This table collects calculated mean nearest-neighbour distance, electron affinity and minimum direct gap for 7 films with (110) faces, obtained with PBEsol in the unnamed code.

```
crystal        crystal structure    film  mean nearest-neighbour distance (Å)  electron affinity (eV)  minimum direct gap (eV)
In2GeTe(110)               I-42d   9.0 Å                                 2.68                    3.88                    0.806
Cd2SeS(110)               P4/mmm   5.5 Å                                 2.65                    4.63                    1.580
CuI(110)             zinc blende  10.6 Å                                 2.52                    3.03                    1.595
Mg2V2O7(110)                C2/m  10.1 Å                                 1.77                    4.64                    2.835
LaNbO4(110)                 C2/c  14.6 Å                                 1.96                    1.40                    3.655
K2NaAlF6(110)              Fm-3m  11.5 Å                                 2.03                    1.88                    5.606
LiF(110)               rock salt  15.6 Å                                 1.96                    0.95                    6.233
```

Most crystals with a larger minimum direct gap show a smaller mean nearest-neighbour distance. K2NaAlF6(110) and Mg2V2O7(110) are one exception to this tendency: K2NaAlF6(110) has the larger minimum direct gap (5.606 eV against 2.835 eV), yet its mean nearest-neighbour distance is larger (2.03 Å against 1.77 Å). Among these crystals, the mean nearest-neighbour distance is largest for In2GeTe(110) (2.68 Å) and smallest for Mg2V2O7(110) (1.77 Å).